### Formation energy, mean nearest-neighbour distance and density of crystals of space group P-3m1 that contain carbon

Calculations with PBE, run in GPAW 26.7.0, gave the formation energy, mean nearest-neighbour distance and density of 9 crystals of space group P-3m1 that contain carbon, which are listed in the table.

| crystal | formation energy (eV/atom) | mean nearest-neighbour distance (Å) | density (g/cm³) |
|---|---|---|---|
| TiV2C3 | −0.6090 | 2.1014 | 5.47 |
| Rb4AuIrC4 | 0.1124 | 2.2020 | 4.66 |
| ZrW2C3 | −0.2357 | 2.2095 | 12.27 |
| TiTa2C3 | −0.7688 | 2.2123 | 11.31 |
| HfTa2C3 | −0.7946 | 2.2566 | 13.71 |
| ZrTa2C3 | −0.7865 | 2.2577 | 11.53 |
| Hf2TiC3 | −0.9118 | 2.2678 | 10.30 |
| Ti3Ta3Al2C4 | −0.7188 | 2.2717 | 8.32 |
| Zr2TiC3 | −0.8773 | 2.2800 | 6.11 |

The formation energy and the mean nearest-neighbour distance mostly ran in opposite directions: crystals with a higher formation energy generally showed a smaller mean nearest-neighbour distance. Comparing Ti3Ta3Al2C4 with HfTa2C3 went against the tendency: the formation energy of Ti3Ta3Al2C4 was higher (−0.7188 eV/atom against −0.7946 eV/atom), yet its mean nearest-neighbour distance was larger (2.2717 Å against 2.2566 Å). Of the crystals in the table, Rb4AuIrC4 had the highest formation energy, at 0.1124 eV/atom, and Hf2TiC3 the lowest formation energy, at −0.9118 eV/atom.